Here we look at 7 crystals of space group P3m1 that contain silicon. For each one, the table gives the volume per atom and Young's modulus as calculated with PET-OMat-S using UPET.

| crystal | volume per atom (Å³) | Young's modulus (GPa) |
|---|---|---|
| Si5C | 16.845 | 151.9 |
| Si3PbC4 | 12.332 | 294.5 |
| Mg4SiSn3As8 | 27.682 | 41.2 |
| BaSiBH | 16.271 | 125.2 |
| Si3GeC4 | 10.898 | 400.6 |
| Si3SnC4 | 11.901 | 333.3 |
| CoNiRuSi6 | 13.786 | 109.2 |

One trend stands out: when the volume per atom is larger, the Young's modulus is in most cases lower. Looking closely, Si5C and CoNiRuSi6 do not fit the pattern. The volume per atom is 16.845 Å³ for Si5C and 13.786 Å³ for CoNiRuSi6, while the Young's modulus is 151.9 GPa for Si5C and 109.2 GPa for CoNiRuSi6, so the Young's modulus of Si5C is higher.

Splitting the table into two groups helps. Those that contain carbon, 4 crystals in all, average 12.994 Å³ in volume per atom, compared with 19.246 Å³ for the rest. Here is a series in which only one element moves down its group: Si3GeC4 10.898 Å³, Si3SnC4 11.901 Å³, Si3PbC4 12.332 Å³. The volume per atom grows with each step. A quick scan shows that the volume per atom ranges from 10.898 Å³ for Si3GeC4 up to 27.682 Å³ for Mg4SiSn3As8.